# Band gap and effective hole mass of crystals that contain strontium

We calculated the band gap and effective hole mass of 7 crystals that contain strontium. The method was WC, and the runs were done in GPAW. The geometries were fixed in advance. They had been relaxed with PBEsol. The mean atomic mass is given by the composition. The calculations do not produce it.

| crystal | structure | band gap (eV) | hole mass (mₑ) | mean atomic mass (u) |
|---|---|---|---|---|
| SrTe | rock salt | 1.6 | 0.328 | 107.61 |
| Sr4As2O | I4/mmm | 1.1 | 0.348 | 73.76 |
| Sr2NiPtO6 | P-3m1 | 0.8 | 2.562 | 52.50 |
| Ba2SrSO6 | Fm-3m | 3.7 | 1.952 | 49.03 |
| SrTi2PbO6 | I4mm | 1.9 | 0.943 | 48.65 |
| SrCaO2 | P-6m2 | 3.1 | 0.798 | 39.92 |
| BaSrC4S4N4 | C2 | 3.7 | 1.979 | 32.66 |

The band gap and the mean atomic mass tend to go opposite ways. A larger band gap usually comes with a lower mean atomic mass. There can be exceptions. Compare SrTe with Sr2NiPtO6. The band gap is 1.6 eV for SrTe and 0.8 eV for Sr2NiPtO6. The mean atomic mass is 107.61 u for SrTe and 52.50 u for Sr2NiPtO6. So here the trend breaks, since the mean atomic mass of SrTe is higher.